For each of 15 crystals that contain indium, the table shows the elastic constant C11, estimated Vickers hardness and density. These figures were computed with r2SCAN, using the unnamed code.

| crystal | structure | C11 (GPa) | estimated Vickers hardness (GPa) | density (g/cm³) |
|---|---|---|---|---|
| AlInP2 | I-42d | 117.04 | 6.41 | 3.7 |
| AlGaInP3 | P6_3mc | 144.03 | 6.77 | 3.8 |
| GaIn2P3 | P3m1 | 129.74 | 5.91 | 4.5 |
| AlIn3P3N | P3m1 | 133.52 | 5.73 | 4.6 |
| InP | wurtzite | 116.93 | 5.11 | 4.7 |
| Al3GaIn2Sb6 | P3m1 | 91.73 | 4.28 | 4.9 |
| GaInAsP | P-4m2 | 130.43 | 5.98 | 5.0 |
| AlIn3Sb3P | R3m | 92.80 | 4.06 | 5.1 |
| In2SbP | P-4m2 | 95.55 | 4.04 | 5.2 |
| InAlN2 | P3m1 | 273.77 | 11.86 | 5.5 |
| In6Sb3As2P | P3m1 | 86.93 | 3.73 | 5.5 |
| GaIn2SbAs2 | P3m1 | 96.70 | 4.38 | 5.5 |
| Ga2InAs2N | P3m1 | 86.94 | 2.24 | 5.6 |
| In2AsN | P-4m2 | 143.34 | 5.06 | 6.3 |
| AlGaIn4N6 | P3m1 | 245.23 | 10.01 | 6.3 |

At one end of the elastic constant C11 column stands InAlN2 with 273.77 GPa. At the other end stands In6Sb3As2P with 86.93 GPa. The elastic constant C11 mostly follows the estimated Vickers hardness. A higher estimated Vickers hardness usually comes with a higher elastic constant C11. Compare AlInP2 with In2AsN. With 6.41 GPa against 5.06 GPa, AlInP2 has the higher estimated Vickers hardness. Its elastic constant C11, however, is lower, at 117.04 GPa against 143.34 GPa. Crystals that contain nitrogen, 5 in all, average 176.56 GPa in elastic constant C11, against 110.19 GPa for the rest. Such calculations leave open whether every one of these crystals can be made. Some of them exist only on paper.